## Films that contain nickel: mean nearest-neighbour distance and surface energy

For 8 films that contain nickel, I calculated the mean nearest-neighbour distance and surface energy with PET-MAD-S 1.6 in UPET. The results are in the table below.

```json
[
  {"crystal": "YNi2B2C(100)", "crystal structure": "I4/mmm", "film": "7.0 Å", "mean nearest-neighbour distance (Å)": 1.830, "surface energy (J/m²)": 2.3},
  {"crystal": "FeNiB2(100)", "crystal structure": "Pmn2_1", "film": "6.1 Å", "mean nearest-neighbour distance (Å)": 1.916, "surface energy (J/m²)": 3.1},
  {"crystal": "NiGe(100)", "crystal structure": "Pnma", "film": "5.3 Å", "mean nearest-neighbour distance (Å)": 2.308, "surface energy (J/m²)": 1.8},
  {"crystal": "NiSi2(111)", "crystal structure": "fluorite", "film": "6.2 Å", "mean nearest-neighbour distance (Å)": 2.313, "surface energy (J/m²)": 1.3},
  {"crystal": "Ni2RuSi6(001)", "crystal structure": "Immm", "film": "11.6 Å", "mean nearest-neighbour distance (Å)": 2.334, "surface energy (J/m²)": 1.7},
  {"crystal": "TiNiSi2(100)", "crystal structure": "Pmn2_1", "film": "9.5 Å", "mean nearest-neighbour distance (Å)": 2.380, "surface energy (J/m²)": 1.6},
  {"crystal": "YHfCoNi(010)", "crystal structure": "Pmc2_1", "film": "5.1 Å", "mean nearest-neighbour distance (Å)": 2.462, "surface energy (J/m²)": 1.6},
  {"crystal": "NiSb2(001)", "crystal structure": "Pnnm", "film": "11.7 Å", "mean nearest-neighbour distance (Å)": 2.488, "surface energy (J/m²)": 1.0}
]
```

Of the crystals in the table, NiSb2(001) has the largest mean nearest-neighbour distance, at 2.488 Å, and YNi2B2C(100) has the smallest mean nearest-neighbour distance, at 1.830 Å. Crystals with a larger mean nearest-neighbour distance tend, on the whole, to have a lower surface energy. An exception can be seen in TiNiSi2(100), whose mean nearest-neighbour distance (2.380 Å) is larger than that of NiSi2(111) (2.313 Å), while its surface energy (1.6 J/m²) is higher than that of NiSi2(111) (1.3 J/m²).